We calculate the formation energy, mean nearest-neighbour distance and band gap of 21 crystals that contain bromine with PBEsol in VASP, and the following table reports the results. The mean atomic mass does not come from the calculations. It follows directly from the formula.

| crystal | formation energy (eV/atom) | mean atomic mass (u) | mean nearest-neighbour distance (Å) | band gap (eV) |
|---|---|---|---|---|
| CsHgBr3 (P6_3/mmc) | −1.139 | 114.6 | 3.0150 | 1.582 |
| Cs2Pb2Br5Cl (Fmm2) | −1.444 | 111.5 | 3.0382 | 1.685 |
| Cs6Br4O (R-3c) | −1.702 | 103.0 | 3.1260 | 2.006 |
| Ni2BiBr (P-4m2) | 0.202 | 101.6 | 2.4343 | 0.000 |
| Cs3RbBr4 (Pm-3m) | −1.884 | 100.5 | 3.5638 | 4.227 |
| MgHgAsBr (R3m) | −0.423 | 94.9 | 2.5632 | 0.000 |
| CsRbInAgBr6 (F-43m) | −1.265 | 92.0 | 2.9287 | 0.000 |
| Ag6Br3N (Fm-3m) | 0.231 | 90.1 | 2.4287 | 0.000 |
| K2OsBr6 (Fm-3m) | −1.016 | 83.1 | 2.7272 | 0.000 |
| CsCaBr3 (P6_3/mmc) | −2.103 | 82.5 | 3.0561 | 4.101 |
| Cs2TeBr3Cl3 (Fmm2) | −1.319 | 82.2 | 2.8694 | 2.098 |
| Ag5BrCl4 (C2/m) | −0.408 | 76.1 | 2.6986 | 0.648 |
| Y2PBr3 (P4/mmm) | −1.564 | 74.7 | 2.7726 | 0.000 |
| KSnPBr2 (P-6m2) | −0.698 | 69.7 | 2.7765 | 0.000 |
| RbBr2F (P4/mmm) | −1.475 | 66.1 | 2.5033 | 1.453 |
| MgNbPBr (Pmm2) | −0.139 | 57.0 | 2.4353 | 0.000 |
| NaBr (rock salt) | −1.675 | 51.4 | 2.9577 | 4.080 |
| K2BrCl (Cm) | −1.913 | 48.4 | 3.1662 | 4.542 |
| KNa3Br2O (Immm) | −1.466 | 40.6 | 2.4718 | 1.297 |
| LaB2BrO4 (P-1) | −2.748 | 38.1 | 1.6783 | 3.679 |
| Li5BrCl4 (R-3m) | −1.831 | 25.6 | 2.5574 | 5.114 |

Consider Cs6Br4O and NaBr. Their formation energy nearly coincides at −1.702 eV/atom and −1.675 eV/atom, while the band gap takes the distinct values 2.006 eV and 4.080 eV. The formation energy and the band gap largely run against each other: where the formation energy is higher, the band gap is usually smaller. Compare CsHgBr3 with Y2PBr3. The formation energy of CsHgBr3 is higher (−1.139 eV/atom against −1.564 eV/atom), while its band gap is larger (1.582 eV against 0.000 eV). The 3 crystals that contain phosphorus have a mean band gap of 0.000 eV, the others one of 2.028 eV.